The table lists the maximum atomic spin moment and density of states near the Fermi level of 15 crystals that contain lead. I calculated all values with PBE in CP2K 2026.2. For the structures, I used the result of a relaxation with PBEsol done before these runs.

| crystal | max. spin moment of an atom (μB) | DOS within 0.2 eV of the Fermi level (states/eV per atom) |
|---|---|---|
| SrRu2PbO6 (I-42m) | 0.0 | 1.084 |
| RuPbO3 (Imma) | 0.9 | 0.674 |
| RuSnPb2O6 (I4/m) | 1.4 | 0.432 |
| BaRu2PbO6 (I-42m) | 0.0 | 1.116 |
| Fe2SnPbO6 (Fm-3m) | 2.9 | 0.380 |
| VPb3 (Pm-3n) | 3.5 | 0.786 |
| MnGa2PbO6 (P-6m2) | 3.9 | 0.141 |
| CaRu2PbO6 (R3m) | 0.0 | 1.038 |
| CaRu2PbO6 (I-42m) | 0.0 | 0.998 |
| SrRu2PbO6 (Fm-3m) | 0.0 | 1.073 |
| MgFePb2O4 (Pmmm) | 2.9 | 0.237 |
| InRePb2O6 (Fm-3m) | 1.6 | 0.326 |
| YRu3Pb2 (P6/mmm) | 0.0 | 1.173 |
| SrMn2PbO6 (Fm-3m) | 2.9 | 0.186 |
| VPbO3 (P4mm) | 1.1 | 0.182 |

The highest density of states near the Fermi level in the table belongs to YRu3Pb2 (1.173 states/eV per atom), the lowest to MnGa2PbO6 (0.141 states/eV per atom). Crystals with a larger maximum atomic spin moment mostly have a lower density of states near the Fermi level.

An exception to this is VPb3. Its maximum atomic spin moment (3.5 μB) is larger than that of VPbO3 (1.1 μB), yet its density of states near the Fermi level (0.786 states/eV per atom) is higher than the 0.182 states/eV per atom of VPbO3. Crystals that contain ruthenium (8 of them) average 0.949 states/eV per atom in density of states near the Fermi level, while the others average 0.320 states/eV per atom. Along CaRu2PbO6 (I-42m) 0.998 states/eV per atom, SrRu2PbO6 (I-42m) 1.084 states/eV per atom, BaRu2PbO6 1.116 states/eV per atom, where one element moves down its group, the density of states near the Fermi level rises step by step.